Young's modulus and Debye temperature for crystals of space group P4/mmm that contain iridium

Below are the Young's modulus and Debye temperature of 10 crystals of space group P4/mmm that contain iridium. These were computed, not measured. We used SevenNet-l3i5 as run in SevenNet 0.13.0. Unlike the other columns, the mean atomic mass was not computed. It was derived from the formula.

```
crystal	Young's modulus (GPa)	mean atomic mass (u)	elastic Debye temperature (K)
CuIr	87.58	128	198.35
Ga2Ir	74.93	111	207.12
Sc2V2CuIr	81.53	75	261.52
TaCuIr2	212.52	157	286.35
TaCo2Ir	188.80	123	300.31
Ti2MnIr	140.46	86	315.10
NbRhIr2	241.26	145	319.84
FeNiIr2	258.25	125	348.70
NiIr	268.34	125	354.92
Al2CoIr	226.03	76	417.18
```

The Young's modulus ranged from 74.93 GPa for Ga2Ir to 268.34 GPa for NiIr. We saw a tendency in the table. Where the Young's modulus was higher, the Debye temperature was mostly higher too. The tendency failed for TaCuIr2 and Ti2MnIr. TaCuIr2 had a higher Young's modulus (212.52 GPa against 140.46 GPa). But its Debye temperature of 286.35 K was lower than the 315.10 K of Ti2MnIr. FeNiIr2 and Al2CoIr also broke the trend. The Young's modulus of FeNiIr2 was 258.25 GPa, and that of Al2CoIr was 226.03 GPa. So FeNiIr2 had the higher Young's modulus. Even so, its Debye temperature of 348.70 K was lower than the 417.18 K of Al2CoIr. Among the crystals that contain copper, 3 in all, the Young's modulus averaged 127.21 GPa. The remaining crystals averaged 199.72 GPa.